Calculations with HSE06 in the unnamed plane-wave code provide the Poisson's ratio, shear modulus and elastic constant C12 of the 16 crystals of three elements compiled below. Mean atomic masses were determined from the formulas and are not computed results.

| crystal | Poisson's ratio | shear modulus (GPa) | C12 (GPa) | mean atomic mass (u) |
|---|---|---|---|---|
| WMoN2 (P3m1) | 0.37 | 85.3 | 190.7 | 76.95 |
| MgCdSe2 (P-4m2) | 0.35 | 16.9 | 28.9 | 73.66 |
| ZrTiAg (P4/nmm) | 0.32 | 47.8 | 109.6 | 82.32 |
| LaAgO2 (R-3m) | 0.38 | 26.5 | 61.7 | 69.69 |
| CuBiO2 (R-3m) | 0.40 | 24.5 | 70.0 | 76.13 |
| Ta6CN2 (P-31m) | 0.29 | 147.8 | 210.8 | 125.08 |
| Al2CdTe4 (P-42m) | 0.27 | 17.3 | 33.7 | 96.68 |
| AlCu2Mo (P4/mmm) | 0.29 | 86.1 | 111.8 | 62.51 |
| LuTaN2 (P6_3/mmc) | 0.21 | 202.0 | 150.2 | 95.98 |
| Sc3ZnO (Pm-3m) | 0.19 | 84.8 | 51.9 | 43.25 |
| CoPtH6 (R-3) | 0.24 | 30.8 | 19.6 | 32.51 |
| HfZn3Ga3 (R-3m) | 0.25 | 49.7 | 53.6 | 83.40 |
| Lu3MgO (Pm-3m) | 0.21 | 53.8 | 46.6 | 113.04 |
| MgScCu2 (Heusler) | 0.30 | 35.9 | 62.4 | 49.09 |
| Mg2Cd3Se5 (I-4m2) | 0.35 | 16.8 | 29.2 | 78.07 |
| Ti2Co3Ir3 (R-3m) | 0.26 | 164.1 | 169.7 | 106.15 |

A higher shear modulus generally goes with a higher elastic constant C12 in this set. Lu3MgO and CuBiO2 run counter to this trend. The shear modulus is 53.8 GPa for Lu3MgO and 24.5 GPa for CuBiO2, whereas the elastic constant C12 is 46.6 GPa and 70.0 GPa, so that the elastic constant C12 of Lu3MgO is lower despite its higher shear modulus. Sc3ZnO and ZrTiAg do not follow the tendency either. The shear modulus of Sc3ZnO (84.8 GPa) is higher than that of ZrTiAg (47.8 GPa), and the elastic constant C12 of Sc3ZnO (51.9 GPa) is nevertheless lower than that of ZrTiAg (109.6 GPa). Among the entries, the highest elastic constant C12 belongs to Ta6CN2, at 210.8 GPa, and the lowest to CoPtH6, at 19.6 GPa.